Using SevenNet with SevenNet-l3i5, we obtained the maximum zone-centre phonon frequency without LO shift, formation energy, density and mean nearest-neighbour distance of 10 crystals of space group I4/mmm, listed in the table below.

```
crystal   max. phonon at Γ, no LO shift (cm⁻¹)  formation energy (eV/atom)  density (g/cm³)  mean nearest-neighbour distance (Å)
HfTa2C3                                  650.0                     -0.7783            13.67                                 2.24
Hf2Pb3O7                                 665.1                     -2.2671             9.92                                 2.21
LiTlAg2                                  257.1                     -0.1187             9.29                                 2.99
In4Au                                     92.0                     -0.0722             8.58                                 3.14
Zr4TaC5                                  588.2                     -0.8248             7.88                                 2.30
Zr2TiN2O                                 565.2                     -1.8907             6.61                                 2.22
NbSi2                                    393.5                     -0.4775             5.65                                 2.66
CaAg2P2                                  367.2                     -0.4225             5.52                                 2.57
Al5Sn2                                   258.9                      0.0858             4.43                                 2.91
K2CaF4                                   413.6                     -3.2733             2.39                                 2.33
```

Al5Sn2 reaches the highest formation energy in the table (0.0858 eV/atom), while K2CaF4 has the lowest (-3.2733 eV/atom). The mean nearest-neighbour distance and the formation energy tend to move together. Where the mean nearest-neighbour distance is larger, the formation energy is mostly higher too. K2CaF4 and HfTa2C3 go against this tendency. K2CaF4 has the larger mean nearest-neighbour distance (2.33 Å against 2.24 Å), yet its formation energy, -3.2733 eV/atom, is lower than that of HfTa2C3, -0.7783 eV/atom. For Zr4TaC5 the mean nearest-neighbour distance is 2.30 Å and the formation energy -0.8248 eV/atom. For K2CaF4 the values are 2.33 Å and -3.2733 eV/atom, close in the first and clearly different in the second.